The ionisation energy, band gap and electron affinity of films with (001) faces that contain oxygen

The 8 films with (001) faces that contain oxygen in the table below are compared by their ionisation energy, band gap and electron affinity, which were computed with the unnamed plane-wave code at the r2SCAN level.

| crystal | crystal structure | film | ionisation energy (eV) | band gap (eV) | electron affinity (eV) |
|---|---|---|---|---|---|
| ZrTiO4(001) | P2/c | 5.1 Å | 6.4 | 3.479 | 2.9 |
| GeO2(001) | rutile | 7.3 Å | 7.3 | 1.274 | 6.0 |
| Li2HIO(001) | Pnma | 9.7 Å | 6.0 | 4.394 | 1.6 |
| TiO2(001) | P2_1/c | 5.0 Å | 7.8 | 3.238 | 4.6 |
| NbNiO4(001) | P2/c | 9.9 Å | 7.6 | 0.581 | 7.0 |
| TaInO4(001) | P2/c | 5.2 Å | 7.2 | 3.400 | 3.8 |
| Ag2SeO4(001) | Fddd | 9.4 Å | 6.6 | 1.254 | 5.3 |
| SrHfO3(001) | Pnma | 11.5 Å | 6.0 | 4.264 | 1.7 |

The ionisation energy and the electron affinity appear to be linked, since a higher ionisation energy generally comes with a larger electron affinity in this set. When TiO2(001) and GeO2(001) are compared, the tendency is reversed: TiO2(001) has the higher ionisation energy, 7.8 eV against 7.3 eV, yet its electron affinity is smaller, 4.6 eV against 6.0 eV.